Calculated values of density of states near the Fermi level and work function are given for 20 films with (11-20) faces. All calculations were carried out in GPAW at the PBE level. The crystal structures used here had been relaxed beforehand with PBEsol.

| crystal | crystal structure | film | DOS within 0.2 eV of the Fermi level (states/eV per atom) | work function (eV) |
|---|---|---|---|---|
| CoCu(11-20) | R-3m | 7.4 Å | 0.971 | 3.84 |
| SrAlGa(11-20) | – | 11 Å, Al at the surface | 0.893 | 3.60 |
| TiSnSe(11-20) | P3m1 | 5.0 Å | 0.875 | 4.02 |
| Al2GaCo2(11-20) | P3m1 | 8.0 Å | 0.856 | 4.56 |
| V2CO(11-20) | R-3m | 7.3 Å | 0.840 | 3.93 |
| MoP(11-20) | WC type | 6.4 Å | 0.758 | 4.53 |
| CoCuSbAs(11-20) | P3m1 | 5.7 Å | 0.738 | 4.41 |
| NbWMo(11-20) | P3m1 | 11.2 Å | 0.708 | 4.49 |
| AuPt(11-20) | WC type | 7.0 Å | 0.692 | 5.05 |
| TaPbSe2(11-20) | P-6m2 | 5.1 Å | 0.550 | 4.34 |
| WN(11-20) | WC type | 8.5 Å | 0.525 | 4.49 |
| ZrWC2(11-20) | P-6m2 | 7.6 Å | 0.523 | 3.42 |
| Si2GeC(11-20) | R3m | 5.3 Å | 0.466 | 4.97 |
| ZnCu(11-20) | R-3m | 3.9 Å | 0.437 | 3.96 |
| TaWN2(11-20) | P3m1 | 7.6 Å | 0.436 | 3.72 |
| Ta2BP(11-20) | R-3m | 10.0 Å | 0.370 | 4.43 |
| TaNbN2(11-20) | P-6m2 | 8.9 Å | 0.369 | 4.00 |
| Si3C(11-20) | R3m | 4.9 Å | 0.358 | 5.04 |
| SnTeSe(11-20) | P3m1 | 6.2 Å | 0.320 | 4.74 |
| AlAg(11-20) | WC type | 7.3 Å | 0.294 | 4.22 |

When the crystals are ordered by work function, the values of the density of states near the Fermi level show no clear trend. Averaged over the 3 crystals that contain cobalt, the density of states near the Fermi level is 0.855 states/eV per atom. For the other crystals the average is 0.554 states/eV per atom.